For 14 films that contain tantalum, we calculated the mean nearest-neighbour distance, work function and surface energy with r2SCAN, using VASP 6.6.1. The results are given below.

```
crystal	crystal structure	film	mean nearest-neighbour distance (Å)	work function (eV)	surface energy (J/m²)
TaAsP(100)	C2/m	12.0 Å	2.5465	4.8	1.67
TiTaC2(110)	P4/mmm	6.6 Å	2.1468	3.7	1.68
TaCo2(10-10)	P6_3/mmc	12.2 Å	2.4370	4.3	2.99
Ta2NbIr(110)	Heusler	9.0 Å	2.7069	4.6	2.68
TaAlSiC(11-20)	R3m	7.6 Å	2.1244	4.1	1.82
TaNbC2(010)	C2/m	6.3 Å	2.1104	4.0	3.32
TaWMoSi6(100)	Fmm2	6.8 Å	2.5467	4.2	2.31
TiTa2C3(001)	Immm	9.3 Å	2.1546	4.0	3.85
TaNbN2(11-20)	P-6m2	8.8 Å	2.1495	4.4	3.32
TaVRu2(110)	P4/mmm	6.2 Å	2.5783	4.7	2.85
Zr2TaC2N(001)	I4/mmm	6.8 Å	2.1978	3.0	1.73
TaWMo3(010)	Cm	8.9 Å	2.6648	4.6	3.08
TaWMo(010)	Amm2	6.8 Å	2.7247	4.8	3.23
TaTe4(100)	P4/mcc	13.3 Å	2.8849	4.9	0.12
```

The mean nearest-neighbour distance mostly increases together with the work function. Compared with Zr2TaC2N(001), TaAlSiC(11-20) has a larger work function (4.1 eV against 3.0 eV) but a smaller mean nearest-neighbour distance (2.1244 Å against 2.1978 Å), contrary to the trend.